**Calculated values of density of states near the Fermi level, substitution energy, distance to the site's neighbours and change in volume per atom for silver-doped crystals that contain copper**

Listed below are 12 silver-doped crystals that contain copper. For each, the density of states near the Fermi level, substitution energy, distance to the site's neighbours and change in volume per atom were obtained by calculation with r2SCAN in VASP.

| crystal | crystal structure | defect | DOS within 0.4 eV of the Fermi level (states/eV per atom) | substitution energy (eV) | mean distance to neighbours (Å) | change in volume (%) |
|---|---|---|---|---|---|---|
| CuPd | CsCl type | Ag-doped, cell of 32 atoms | 0.718 | 0.12 | 2.673 | 1.464 |
| TlCu2Te2 | I4/mmm | Ag-doped, cell of 25 atoms | 0.366 | 0.18 | 2.831 | 1.544 |
| Al5Cu | P-3m1 | Ag-doped, cell of 24 atoms | 0.374 | 0.33 | 2.747 | 1.685 |
| Cu3Au | Cu3Au type | Ag-doped, cell of 32 atoms | 0.281 | 0.33 | 2.713 | 1.437 |
| NiCu | P4/mmm | Ag-doped, cell of 32 atoms | 1.335 | 0.49 | 2.575 | 2.015 |
| LiBeCuIr | F-43m | Ag-doped, cell of 32 atoms | 0.248 | 0.50 | 2.459 | 1.651 |
| Cu | fcc | Ag-doped, cell of 27 atoms | 0.286 | 0.54 | 2.591 | 2.035 |
| Cu3Ge | P6_3/mmc | Ag-doped, cell of 24 atoms | 0.260 | 0.62 | 2.679 | 2.441 |
| Cu3AsS4 | P-43m | Ag-doped, cell of 32 atoms | 0.355 | 0.64 | 2.481 | 1.928 |
| TiAlCu2 | Heusler | Ag-doped, cell of 32 atoms | 0.411 | 0.78 | 2.675 | 1.501 |
| Al2Cu | I4/mcm | Ag-doped, cell of 24 atoms | 0.328 | 0.96 | 2.618 | 2.564 |
| Ba2CuHgO4 | P4/mmm | Ag-doped, cell of 32 atoms | 0.093 | 1.31 | 2.093 | 2.612 |

Crystals with a larger change in volume per atom tend to have a higher substitution energy as well. A counterexample is provided by Ag-doped NiCu and Ag-doped TiAlCu2. The change in volume per atom is 2.015 % for Ag-doped NiCu and 1.501 % for Ag-doped TiAlCu2, so that of Ag-doped NiCu is larger. The substitution energy is 0.49 eV for Ag-doped NiCu and 0.78 eV for Ag-doped TiAlCu2, so that of Ag-doped NiCu is lower. The change in volume per atom ranges from 1.437 % for Ag-doped Cu3Au to 2.612 % for Ag-doped Ba2CuHgO4. The defect energies are for neutral defects, with atoms exchanged with the pure elements.